**Density, lattice parameter c and volume per atom computed for a set of crystals of space group P6_3/mcm that contain silicon**

The table lists 7 crystals of space group P6_3/mcm that contain silicon with their density, lattice parameter c and volume per atom. We calculated these values with PET-OMat-S, using UPET.

| crystal | density (g/cm³) | c (Å) | volume per atom (Å³) |
|---|---|---|---|
| Nb5Si3 | 6.902 | 5.304 | 16.50 |
| Mn5Si3 | 6.360 | 4.695 | 11.72 |
| Ti5Si3 | 4.339 | 5.129 | 15.48 |
| V5Si3 | 5.308 | 4.824 | 13.26 |
| Zr5Si3 | 5.796 | 5.571 | 19.35 |
| Ta5Si3 | 12.725 | 5.233 | 16.13 |
| Ru5Si3 | 9.099 | 5.235 | 13.45 |

A larger lattice parameter c usually goes with a larger volume per atom in this set. The trend does not hold for Ru5Si3 and Ti5Si3. Ru5Si3 has a lattice parameter c of 5.235 Å, which is larger than the 5.129 Å of Ti5Si3. Its volume per atom of 13.45 Å³ is still smaller than the 15.48 Å³ of Ti5Si3.